**Results for crystals that contain aluminium: maximum zone-centre phonon frequency without LO shift, density, minimum optical phonon frequency and formation energy**

For this sheet I ran MACE-MPA-0+D3(BJ) calculations in MACE on 11 crystals that contain aluminium. The table gives the resulting maximum zone-centre phonon frequency without LO shift, density, minimum optical phonon frequency and formation energy.

\begin{tabular}{lrrrrr}
\hline
crystal & structure & max. phonon at Γ, no LO shift (cm⁻¹) & density (g/cm³) & min. optical phonon at Γ (cm⁻¹) & formation energy (eV/atom) \\
\hline
Al4As3P & Pmm2 & 404 & 3.4 & 89 & -0.4620 \\
ZnAl6SiN8 & Pm & 928 & 3.6 & 126 & -1.3621 \\
AlGa2InS6 & Cm & 371 & 3.9 & 62 & -0.8310 \\
Al4GaAs5 & I-4 & 343 & 4.0 & 103 & -0.4046 \\
ScAlO3 & I4/mcm & 907 & 4.3 & -295 & -3.3282 \\
TaNbAl2O8 & Cm & 904 & 5.2 & 102 & -3.0413 \\
LaTiAl2O6 & I-42m & 787 & 5.6 & -244 & -3.1892 \\
ZnAlInO4 & Imma & 636 & 5.7 & 98 & -2.2131 \\
HfZnAl2O6 & P-3m1 & 832 & 5.8 & 57 & -2.8717 \\
LaYAl2O6 & R32 & 755 & 5.9 & -69 & -3.5571 \\
SrHfAl2O6 & R32 & 799 & 6.7 & -231 & -3.2569 \\
\hline
\end{tabular}

In most cases, the crystal with the higher density has the lower formation energy. One counterexample is HfZnAl2O6 compared with ScAlO3. Its density is higher (5.8 g/cm³ versus 4.3 g/cm³), while its formation energy is higher (-2.8717 eV/atom versus -3.3282 eV/atom).

Comparing Al4GaAs5 with ZnAl6SiN8 gives another exception: although Al4GaAs5 has the higher density, 4.0 g/cm³ against 3.6 g/cm³, its formation energy (-0.4046 eV/atom) is higher than that of ZnAl6SiN8 (-1.3621 eV/atom). In this table SrHfAl2O6 has the highest density, 6.7 g/cm³, and Al4As3P the lowest, 3.4 g/cm³. The 7 crystals that contain oxygen have a mean density of 5.6 g/cm³. For the others the mean is 3.7 g/cm³.

In the table I list one phonon frequency as negative. That is how an imaginary frequency is written, and it means the structure is not stable in this form.